Computed minimum direct gap and ionisation energy for films with (11-20) faces that contain arsenic

Below are 19 films with (11-20) faces that contain arsenic, each with its minimum direct gap and ionisation energy as calculated with PBE in VASP.

```json
[
  {"crystal": "GaInBAs3(11-20)", "crystal structure": "P3m1", "film": "7.9 Å", "minimum direct gap (eV)": 1.0, "ionisation energy (eV)": 4.79},
  {"crystal": "In5Sb2As2P(11-20)", "crystal structure": "R3m", "film": "6.7 Å", "minimum direct gap (eV)": 0.7, "ionisation energy (eV)": 4.85},
  {"crystal": "CdSiAs2(11-20)", "crystal structure": "–", "film": "8 Å, As at the surface", "minimum direct gap (eV)": 0.5, "ionisation energy (eV)": 4.87},
  {"crystal": "Ga3SbAs2(11-20)", "crystal structure": "P3m1", "film": "6.3 Å", "minimum direct gap (eV)": 0.5, "ionisation energy (eV)": 4.87},
  {"crystal": "Ga2SbAs(11-20)", "crystal structure": "P3m1", "film": "8.5 Å", "minimum direct gap (eV)": 1.1, "ionisation energy (eV)": 4.93},
  {"crystal": "AlInSbAs(11-20)", "crystal structure": "R3m", "film": "3.9 Å", "minimum direct gap (eV)": 1.3, "ionisation energy (eV)": 4.96},
  {"crystal": "In2SbAs(11-20)", "crystal structure": "P3m1", "film": "6.8 Å", "minimum direct gap (eV)": 1.0, "ionisation energy (eV)": 4.98},
  {"crystal": "In3As2P(11-20)", "crystal structure": "P3m1", "film": "6.5 Å", "minimum direct gap (eV)": 0.9, "ionisation energy (eV)": 5.02},
  {"crystal": "Al4SbAs3(11-20)", "crystal structure": "R3m", "film": "10.4 Å", "minimum direct gap (eV)": 0.9, "ionisation energy (eV)": 5.03},
  {"crystal": "Al3SbAs2(11-20)", "crystal structure": "P3m1", "film": "8.3 Å", "minimum direct gap (eV)": 1.2, "ionisation energy (eV)": 5.10},
  {"crystal": "Al2In3As4P(11-20)", "crystal structure": "R3m", "film": "6.3 Å", "minimum direct gap (eV)": 0.7, "ionisation energy (eV)": 5.16},
  {"crystal": "In5AsP4(11-20)", "crystal structure": "R3m", "film": "8.5 Å", "minimum direct gap (eV)": 1.1, "ionisation energy (eV)": 5.16},
  {"crystal": "In4CdAs4S(11-20)", "crystal structure": "R3m", "film": "4.3 Å", "minimum direct gap (eV)": 1.5, "ionisation energy (eV)": 5.19},
  {"crystal": "Ga5As2P3(11-20)", "crystal structure": "R3m", "film": "7.9 Å", "minimum direct gap (eV)": 1.6, "ionisation energy (eV)": 5.19},
  {"crystal": "Al2Ga2SbAs3(11-20)", "crystal structure": "R3m", "film": "4.1 Å", "minimum direct gap (eV)": 1.7, "ionisation energy (eV)": 5.29},
  {"crystal": "Al2Ga2AsP3(11-20)", "crystal structure": "R3m", "film": "7.9 Å", "minimum direct gap (eV)": 1.6, "ionisation energy (eV)": 5.46},
  {"crystal": "Al2InAs3(11-20)", "crystal structure": "P3m1", "film": "4.2 Å", "minimum direct gap (eV)": 1.9, "ionisation energy (eV)": 5.46},
  {"crystal": "GaAlAs2(11-20)", "crystal structure": "P3m1", "film": "4.0 Å", "minimum direct gap (eV)": 1.9, "ionisation energy (eV)": 5.60},
  {"crystal": "PbSbAsO6(11-20)", "crystal structure": "P312", "film": "5.2 Å", "minimum direct gap (eV)": 2.9, "ionisation energy (eV)": 6.71}
]
```

- The table shows a tendency for the minimum direct gap to increase along with the ionisation energy.
- The tendency does not hold between Al2In3As4P(11-20) and Ga2SbAs(11-20): the ionisation energy is 5.16 eV for Al2In3As4P(11-20) and 4.93 eV for Ga2SbAs(11-20), but the minimum direct gap is 0.7 eV for Al2In3As4P(11-20) and 1.1 eV for Ga2SbAs(11-20), so Al2In3As4P(11-20) has the smaller minimum direct gap.
- Likewise, Al4SbAs3(11-20) reaches a higher ionisation energy than AlInSbAs(11-20), 5.03 eV compared with 4.96 eV, while its minimum direct gap is smaller, with 0.9 eV for Al4SbAs3(11-20) and 1.3 eV for AlInSbAs(11-20).
- Of all entries, PbSbAsO6(11-20) reaches the highest ionisation energy (6.71 eV), while GaInBAs3(11-20) shows the lowest (4.79 eV).